### Table of volume per atom and density for crystals of three elements

We calculated the volume per atom and density of 16 crystals of three elements with PET-OMAD-S in UPET. The table collects the results. The mean atomic mass is not computed but derived from the chemical formula.

```
crystal   structure  mean atomic mass (u)  volume per atom (Å³)  density (g/cm³)
Al3SbAs4      P-43m                  62.8                  25.0            4.176
Sc2GaN3        P3m1                  33.6                  13.3            4.211
TiAlC2         R-3m                  24.7                   9.8            4.201
YV6Sn6       P6/mmm                  85.1                  18.0            7.870
Mg5ZnO6        C2/m                  23.6                   9.4            4.147
Ti2Al5W      P4/mmm                  51.8                  15.4            5.593
NbGeO4        I-4m2                  38.3                  12.2            5.193
SiGeSn2       P-4m2                  84.5                  27.7            5.066
CdHg3Te4      P-43m                 153.1                  34.5            7.357
CdAs2O6       P-31m                  39.8                  11.3            5.832
Ga2SbP          R3m                  73.0                  24.1            5.034
BaSrO2        P-6m2                  64.2                  18.3            5.821
Ga6AsP5        C222                  54.0                  20.5            4.374
SnPb3S4        Pmm2                 108.6                  25.3            7.125
CuInS2         P3m1                  60.6                  18.9            5.332
Mg2ZnO3       P-6m2                  27.0                  11.2            4.016
```

YV6Sn6 has the highest density in the table (7.870 g/cm³), and Mg2ZnO3 has the lowest density (4.016 g/cm³). As a tendency, a higher density is found together with a higher mean atomic mass. One exception is Ga2SbP, whose mean atomic mass (73.0 u) is higher than that of CdAs2O6 (39.8 u) while its density (5.034 g/cm³) is lower than that of CdAs2O6 (5.832 g/cm³). Ga2SbP has the heavier atoms but also the larger volume per atom, 24.1 Å³ compared with 11.3 Å³ for CdAs2O6. This is why it is less dense than CdAs2O6. YV6Sn6 and SiGeSn2 have nearly the same mean atomic mass (85.1 u and 84.5 u) but clearly different values of density (7.870 g/cm³ and 5.066 g/cm³).